## Calculated volume per atom and density for crystals of space group I4/mmm

Below are the volume per atom and density of 9 crystals of space group I4/mmm. None of these numbers are measured. They come from BLYP calculations done in VASP 6.6.1. Unlike the other columns, the mean atomic mass does not depend on the calculations. It is given by the formula.

| crystal | mean atomic mass (u) | volume per atom (Å³) | density (g/cm³) |
|---|---|---|---|
| Cu3O2 | 44.5 | 12.96 | 5.7 |
| WSi2 | 80.0 | 14.37 | 9.2 |
| Rb | 85.5 | 95.35 | 1.5 |
| Ta3Cu | 151.6 | 17.68 | 14.2 |
| SiO2 | 20.0 | 18.03 | 1.8 |
| TlF | 111.7 | 24.22 | 7.7 |
| BaO2 | 56.4 | 18.15 | 5.2 |
| I | 126.9 | 41.89 | 5.0 |
| Sc | 45.0 | 25.00 | 3.0 |

The volume per atom is largest for Rb, with 95.35 Å³, and smallest for Cu3O2, with 12.96 Å³. On the whole, the volume per atom goes down as the density goes up: where the density is higher, the volume per atom is usually smaller. An example that does not fit is Ta3Cu against Cu3O2: 14.2 g/cm³ against 5.7 g/cm³ in density, but 17.68 Å³ against 12.96 Å³ in volume per atom, so the volume per atom of Ta3Cu is larger. The mean atomic mass explains why Ta3Cu is denser than Cu3O2 despite its larger volume per atom. Its atoms weigh 151.6 u on average, compared with 44.5 u for Cu3O2, and that difference outweighs the difference in volume. Another exception shows up when TlF is compared with SiO2. The density of TlF is higher, 7.7 g/cm³ against 1.8 g/cm³, yet its volume per atom is larger: 24.22 Å³ for TlF and 18.03 Å³ for SiO2. Why is TlF denser than SiO2 when its atoms have more room? Because its atoms are heavier on average, 111.7 u against 20.0 u. Density is mean atomic mass divided by volume per atom, and here the larger mass outweighs the larger volume.